For 11 crystals of space group Pmm2 we have calculated the formation energy and degree of spin polarisation near the Fermi level with PBEsol, using Quantum ESPRESSO, and the results are collected in the following table. The mean atomic mass in the table is not a result of the calculations. It follows directly from the formula. These calculations do not tell us whether every crystal listed can be made. Some of them have so far existed only on paper.

```
crystal	formation energy (eV/atom)	degree of spin polarisation (%)	mean atomic mass (u)
MnCoNi5Os	0.059	1.3	74.70
MnFeNi5Ru	-0.010	2.8	63.16
Co2Ni3PdRu2	0.205	9.0	75.31
MnFeCo3Ni3	-0.004	11.1	57.96
Co5Re3	0.088	25.8	106.66
MnFeNi5Pd	-0.083	36.5	63.83
MnFe2Ni2Pt3	-0.162	45.1	108.66
Ni3Ir	0.050	46.4	92.07
Fe2Ni3PdPt2	-0.133	54.1	98.04
FeCoNiCu	0.066	56.0	59.25
Fe2NiPd	0.019	66.3	69.20
```

The degree of spin polarisation near the Fermi level spans a range from 1.3 % for MnCoNi5Os up to 66.3 % for Fe2NiPd. If one sorts the table by degree of spin polarisation near the Fermi level, the formation energy shows no clear pattern along the list. Averaged over the 5 crystals that contain manganese, the degree of spin polarisation near the Fermi level comes to 19.4 %, compared with 42.9 % for the rest.